Density, bulk modulus and Young's modulus of crystals of space group I-42m

For 13 crystals of space group I-42m, we calculated the density, bulk modulus and Young's modulus. The calculations used PET-OMat-S+D3(BJ) and were carried out in UPET 0.3.1.

```
crystal     density (g/cm³)  bulk modulus (GPa)  Young's modulus (GPa)
Li2CdSnS4               3.5                  43                  43.46
Ge3SnS8                 3.6                  35                  43.98
Al4Sb2AsP               3.8                  66                  87.98
GeSn3S8                 3.9                  31                  40.25
LiGa2AgS4               3.9                  60                  60.11
K2AlInTe4               4.7                  21                  31.34
Cd4TeSeS2               5.3                  51                  37.67
Al2CuAgTe4              5.4                  53                  45.62
Ga2CdSnAs4              5.4                  60                  65.96
Ga2CdPbAs4              6.0                  55                  63.70
Zn2BeHgTe4              6.3                  49                  57.18
AlAgHg2Te4              6.7                  43                  37.60
Cu2HgGeTe4              6.7                  52                  48.13
```

As a rule, the bulk modulus is higher where the Young's modulus is higher. Compare Ge3SnS8 with Cd4TeSeS2. The Young's modulus is 43.98 GPa for Ge3SnS8 and 37.67 GPa for Cd4TeSeS2. The bulk modulus is 35 GPa for Ge3SnS8 and 51 GPa for Cd4TeSeS2. So Ge3SnS8 has the higher Young's modulus but the lower bulk modulus. The 3 crystals that contain arsenic have a mean Young's modulus of 72.55 GPa. The others average 44.53 GPa.